**Computed densities of states near the Fermi level of crystals of three elements**

The following table covers 12 crystals of three elements and gives their densities of states near the Fermi level as calculated with WC in GPAW. The crystal structures come from an earlier relaxation with r2SCAN. Unlike the other columns, the mean atomic mass follows from the formula rather than from the calculations.

```
crystal    structure  mean atomic mass (u)  DOS within 0.2 eV of the Fermi level (states/eV per atom)
Bi2SbTe3       P-3m1                   154                                                      0.625
Fe3Pd3Pt2      P-4m2                   110                                                      0.913
Lu2AlSi2        Immm                    87                                                      0.460
In3AsP2        P-3m1                    80                                                      0.487
CoIrSi2       Pmn2_1                    77                                                      0.396
W2MoSi6         C2/m                    70                                                      0.085
Ta2NbAl6        C222                    69                                                      0.728
TiTa2Si6        C222                    64                                                      0.245
BaMgSi        P4/nmm                    63                                                      0.129
BaGa2H2        P-3m1                    56                                                      0.062
Sc2GaP3        P-6m2                    42                                                      0.238
WSi3C4          P3m1                    40                                                      0.281
```

Crystals with a higher mean atomic mass mostly have a higher density of states near the Fermi level as well. The trend fails for W2MoSi6 against WSi3C4: W2MoSi6 leads in mean atomic mass (70 u against 40 u), but its density of states near the Fermi level is lower (0.085 states/eV per atom against 0.281 states/eV per atom).

We see a further exception in Lu2AlSi2 versus Ta2NbAl6. The mean atomic mass of Lu2AlSi2 is higher (87 u against 69 u for Ta2NbAl6), and still the density of states near the Fermi level of Lu2AlSi2 is lower, at 0.460 states/eV per atom against 0.728 states/eV per atom. The mean density of states near the Fermi level is 0.266 states/eV per atom over the 6 crystals that contain silicon and 0.509 states/eV per atom over the others. At 0.913 states/eV per atom, the density of states near the Fermi level of Fe3Pd3Pt2 is the highest in the set. BaGa2H2 has the lowest, 0.062 states/eV per atom.